Crystals that contain sulfur: Poisson's ratio, refractive index and static permittivity

This table collects calculated values for 11 crystals that contain sulfur. The properties shown are Poisson's ratio, refractive index and static permittivity, and every value comes from PBEsol calculations in the unnamed code.

```
crystal            Poisson's ratio  long-wavelength refractive index  static relative permittivity
Lu2SO2 (Ima2)                0.308                               2.3                            16
RbInS2 (I4/mcm)              0.259                               2.2                             9
Ba5SeS4 (C2/m)               0.264                               2.3                            15
NaGaSnS4 (I-4)               0.298                               2.3                             8
MgCdSeS (Pmm2)               0.363                               2.3                             8
Ca2AlAgS4 (I-42m)            0.454                               2.2                             8
Na3Y3Se2S4 (P-1)             0.233                               2.4                            14
LiYS2 (I-42d)                0.428                               2.1                             7
GaAgSnS4 (I-4)               0.282                               2.7                            10
Na2Al2SeS3 (C2)              0.353                               2.1                             8
Na2BeSnS4 (I-4)              0.345                               2.2                             9
```

The Poisson's ratio spans a range from 0.233 for Na3Y3Se2S4 up to 0.454 for Ca2AlAgS4. These are the lowest and highest values in the table. In this table, a higher static permittivity mostly comes with a lower Poisson's ratio. We should read this as a tendency, since not every pair of crystals follows it. Lu2SO2 does not follow this pattern. Its static permittivity of 16 is higher than the 9 of RbInS2, yet its Poisson's ratio, 0.308, is higher than that of RbInS2 (0.259).